Crystals of two elements and their minimum optical phonon frequency and density of states near the Fermi level

Below are 13 crystals of two elements. We calculated their minimum optical phonon frequency and density of states near the Fermi level with PBE, using Quantum ESPRESSO 7.5.

```
crystal,structure,min. optical phonon at Γ (cm⁻¹),DOS within 0.2 eV of the Fermi level (states/eV per atom)
Li5Bi,R32,100.4,0.39
SiGe,NiAs type,117.1,0.37
W2Mo,P-3m1,156.2,0.51
NaHg2,P6/mmm,19.1,0.34
MoP,WC type,393.1,0.41
Rh2P,antifluorite,241.5,0.33
RhBi,NiAs type,96.5,0.66
SrN2,I4/mmm,223.2,0.52
CsK3,Fm-3m,46.5,0.92
ZnAg3,Cu3Au type,95.2,0.28
ZrH,P4_2/mmc,141.8,0.54
LaHg2,P6/mmm,41.3,0.76
YIn3,Cu3Au type,90.2,0.46
```

Knowing the minimum optical phonon frequency of a crystal in this table does not help you guess its density of states near the Fermi level. The minimum optical phonon frequency spans from 19.1 cm⁻¹ for NaHg2 to 393.1 cm⁻¹ for MoP.